This table holds calculated values of the minimum optical phonon frequency, minimum direct gap, isotopically pure lattice thermal conductivity at 300 K and maximum zone-centre phonon frequency without LO shift for 8 crystals that contain aluminium. All calculations used r2SCAN and were run in the unnamed code.

| crystal | structure | min. optical phonon at Γ (cm⁻¹) | minimum direct gap (eV) | lattice thermal conductivity at 300 K, single isotopes (W/(m K)) | max. phonon at Γ, no LO shift (cm⁻¹) |
|---|---|---|---|---|---|
| AlIn2Sb3 | Imm2 | 44.55 | 0.6 | 13.7 | 301.74 |
| AlIn2As3 | Imm2 | 57.33 | 0.8 | 18.6 | 342.40 |
| AlIn2P3 | Imm2 | 71.54 | 1.8 | 33.3 | 421.07 |
| NaAlO2 | P4_12_12 | 60.34 | 4.4 | 5.1 | 879.60 |
| Al2O3 | Cmc2_1 | 163.46 | 5.0 | 32.9 | 1050.59 |
| LiAlO2 | P4_12_12 | 125.60 | 5.5 | 19.1 | 846.64 |
| Al2O3 | C2/m | 197.35 | 5.9 | 38.1 | 843.45 |
| Al2O3 | R-3c | 306.43 | 7.1 | 36.0 | 758.24 |

As a rule, the minimum optical phonon frequency tends to be higher where the minimum direct gap is larger. Compare NaAlO2 and AlIn2P3: NaAlO2 has a larger minimum direct gap, 4.4 eV against 1.8 eV, and still its minimum optical phonon frequency of 60.34 cm⁻¹ is lower than the 71.54 cm⁻¹ of AlIn2P3. The mean minimum direct gap is 1.1 eV among the 3 crystals that contain indium and 5.6 eV among all others. Of all entries, Al2O3 (R-3c) has the largest minimum direct gap (7.1 eV), while AlIn2Sb3 has the smallest (0.6 eV).